The table below lists the band gaps of 19 crystals that contain bromine, as they were calculated with r2SCAN in Quantum ESPRESSO. All structures used here had first been relaxed with PBEsol. No calculation was needed for the mean atomic mass, which was obtained from the formula of each crystal.

| crystal | structure | band gap (eV) | mean atomic mass (u) |
|---|---|---|---|
| BaBrF | P4/nmm | 5.3 | 78.74 |
| CsBr | CsCl type | 5.3 | 106.41 |
| Cs3BrCl2 | Immm | 5.1 | 91.59 |
| CaBr2 | rutile | 5.0 | 66.63 |
| RbBr | P6_3/mmc | 4.6 | 82.69 |
| LaYBr3Cl3 | P-6 | 4.1 | 71.73 |
| Rb2IBr | P4/mmm | 4.1 | 94.44 |
| LiBr | CsCl type | 3.9 | 43.42 |
| NaBr | CsCl type | 3.8 | 51.45 |
| LaYBr6 | P-6 | 3.7 | 88.41 |
| CsHgBr3 | P6_3mc | 2.0 | 114.64 |
| CsHgBr3 | P6_3/mmc | 2.0 | 114.64 |
| CsCdI2Br | C2 | 1.9 | 115.80 |
| CsCdI2Br | Fmmm | 1.8 | 115.80 |
| Ag5Br2Cl3 | Immm | 1.3 | 80.55 |
| Sr2TiBr2N2 | I4/mmm | 0.4 | 58.70 |
| CsHgBr3 | cubic perovskite | 0.0 | 114.64 |
| NbWBr2N2 | P-6m2 | 0.0 | 77.43 |
| NbMoBr2N2 | P-6m2 | 0.0 | 62.78 |

The values of the mean atomic mass were scattered without a clear pattern when set against the band gap. The mean band gap was 0.1 eV for the 3 crystals that contain nitrogen and 3.4 eV for the others.